**Table of electron affinity, ionisation energy and band gap for single layers**

This update covers 14 single layers, with the electron affinity, ionisation energy and band gap of each calculated with PBEsol in VASP 6.6.1. For the geometry, we relied on structures relaxed earlier with PBE.

```
crystal	electron affinity (eV)	ionisation energy (eV)	band gap (eV)
Si4SeS7	3.300	6.419	3.12
ZrMoS4	6.223	6.243	0.00
Sn2Se3S	5.327	6.079	0.75
As2S3	3.768	6.016	2.25
Al2SeS	4.052	6.005	1.95
NbMoS4	5.886	5.937	0.00
TiSn2Se6	5.774	5.832	0.00
Zr3Se5S	5.196	5.731	0.54
GaAuBr4	4.839	5.530	0.69
As2Se3	3.776	5.497	1.72
Sb2Te2S	4.407	5.077	0.67
GeSnBi4Te8	4.436	5.053	0.62
InI	2.872	4.939	2.07
Ge2SeS	3.484	4.729	1.24
```

Where the band gap is larger, the electron affinity is usually smaller. Sn2Se3S and GeSnBi4Te8 go against this. The band gap of Sn2Se3S is larger (0.75 eV versus 0.62 eV), but its electron affinity, 5.327 eV, is larger than the 4.436 eV of GeSnBi4Te8.

A further exception is Al2SeS compared with Ge2SeS. Although the band gap of Al2SeS is larger (1.95 eV versus 1.24 eV), its electron affinity is larger (4.052 eV versus 3.484 eV). At the top end of the electron affinity column is ZrMoS4 (6.223 eV), and at the bottom end is InI (2.872 eV).